Calculations with r2SCAN in GPAW 26.7.0 were carried out for 14 crystals of space group C2/c. The table gives the resulting band gaps. The crystal structures were relaxed beforehand with PBE. The mean atomic mass listed in the table is not a calculated result. It follows directly from the chemical formula.

| crystal | band gap (eV) | mean atomic mass (u) |
|---|---|---|
| LiAuS2 | 0.515 | 67.0 |
| ZnP2O6 | 5.360 | 24.8 |
| KNiS2 | 0.000 | 40.5 |
| MgTiO3 | 4.359 | 24.0 |
| MgSiO3 | 5.326 | 20.1 |
| Sc2Ge2O7 | 4.829 | 31.6 |
| MgP2O6 | 6.335 | 20.2 |
| Al2Ge2O7 | 4.081 | 28.3 |
| ZrTaNbN3 | 0.000 | 67.9 |
| Na4B2O5 | 4.272 | 17.6 |
| TiSiGe | 0.000 | 49.5 |
| Ga2Ge2O7 | 3.113 | 36.1 |
| Cs4SnO4 | 2.854 | 79.4 |
| CoP2O6 | 1.974 | 24.1 |

In most cases, a crystal with a larger band gap has a lower mean atomic mass. ZnP2O6 and Na4B2O5 run against this tendency. ZnP2O6 has the larger band gap of the two (5.360 eV against 4.272 eV), yet its mean atomic mass is higher (24.8 u against 17.6 u). The 10 crystals that contain oxygen have a mean band gap of 4.250 eV, the remaining ones a mean of 0.129 eV.